**Change in volume per atom and distance to the site's neighbours for a set of point defects in crystals that contain molybdenum**

The table below lists the change in volume per atom and distance to the site's neighbours of 13 point defects in crystals that contain molybdenum. All values were calculated with PET-OMat-S+D3(BJ) in UPET.

<table>
<tr><th>crystal</th><th>crystal structure</th><th>defect</th><th>change in volume (%)</th><th>mean distance to neighbours (Å)</th></tr>
<tr><td>MoSe2</td><td>P6_3/mmc</td><td>6.25% P, −3% biaxial strain in the (0001) plane</td><td>-0.55</td><td>2.43</td></tr>
<tr><td>WMoSe3S</td><td>Cm</td><td>Sb-doped, cell of 24 atoms</td><td>1.89</td><td>2.75</td></tr>
<tr><td>MoSeS</td><td>P-6m2</td><td>Sc-doped, cell of 24 atoms</td><td>0.84</td><td>2.50</td></tr>
<tr><td>WMo3S8</td><td>Imm2</td><td>Sb-doped, cell of 24 atoms</td><td>3.16</td><td>2.53</td></tr>
<tr><td>W3MoSe3S5</td><td>Cm</td><td>10% P</td><td>-0.44</td><td>2.45</td></tr>
<tr><td>Mo3SeS5</td><td>Cm</td><td>6.67% Cl</td><td>0.40</td><td>2.47</td></tr>
<tr><td>Mo4SeS7</td><td>Cm</td><td>7.14% Cl</td><td>0.09</td><td>2.46</td></tr>
<tr><td>Mo4Se5S3</td><td>P3m1</td><td>20% P</td><td>-2.92</td><td>2.43</td></tr>
<tr><td>WMo3Se2S6</td><td>P3m1</td><td>16.7% N</td><td>-0.88</td><td>2.00</td></tr>
<tr><td>W3MoSe8</td><td>Pmm2</td><td>As-doped, cell of 24 atoms</td><td>-0.25</td><td>2.56</td></tr>
<tr><td>WMo2Se3S3</td><td>Cm</td><td>11.1% P</td><td>-0.37</td><td>2.45</td></tr>
<tr><td>CaMoO4</td><td>I4_1/a</td><td>W-doped, cell of 48 atoms</td><td>0.16</td><td>1.83</td></tr>
<tr><td>MoSnS4</td><td>P-6m2</td><td>25% Cl</td><td>2.48</td><td>2.81</td></tr>
</table>

At 3.16 %, Sb-doped WMo3S8 tops the table in change in volume per atom, while Mo4Se5S3 with 20% P sits at the bottom with -2.92 %. As a rough rule in this set, the larger the distance to the site's neighbours, the larger the change in volume per atom, with some pairs breaking the pattern. The trend does not hold for W3MoSe3S5 with 10% P compared with W-doped CaMoO4. Although W3MoSe3S5 with 10% P has the larger distance to the site's neighbours, 2.45 Å against 1.83 Å, its change in volume per atom of -0.44 % is smaller than the 0.16 % of W-doped CaMoO4.